Below are the density and volume per atom of 10 crystals of two elements. They were calculated with VASP 6.6.1, using MS-PBEl. The mean atomic mass followed from the formula and was not part of the calculated results.

| crystal | structure | density (g/cm³) | volume per atom (Å³) | mean atomic mass (u) |
|---|---|---|---|---|
| SnO2 | P4_2/nmc | 7.16 | 11.7 | 50.2 |
| In3Ir2 | P-3m1 | 12.53 | 19.3 | 145.8 |
| TaC | rock salt | 14.47 | 11.1 | 96.5 |
| Ru3Si2 | P-3m1 | 8.64 | 13.8 | 71.9 |
| Ir3Si2 | P-3m1 | 15.03 | 14.0 | 126.6 |
| Si3Ge | R3m | 3.12 | 20.9 | 39.2 |
| Mg2Si | antifluorite | 1.97 | 21.5 | 25.6 |
| ZnS | zinc blende | 4.01 | 20.2 | 48.7 |
| WO3 | P4/nmm | 6.74 | 14.3 | 58.0 |
| ScS | rock salt | 3.56 | 18.0 | 38.5 |

At 21.5 Å³, Mg2Si showed the largest volume per atom of the table. TaC showed the smallest volume per atom, at 11.1 Å³. Volume per atom and density tended to move in opposite directions: where the volume per atom was larger, the density was mostly lower. Against this tendency, the density of In3Ir2 (12.53 g/cm³) was higher than that of SnO2 (7.16 g/cm³), even though its volume per atom was larger (19.3 Å³ against 11.7 Å³). In3Ir2 had more room per atom than SnO2, yet it was denser. The reason was the mean atomic mass, which was 145.8 u for In3Ir2 and 50.2 u for SnO2.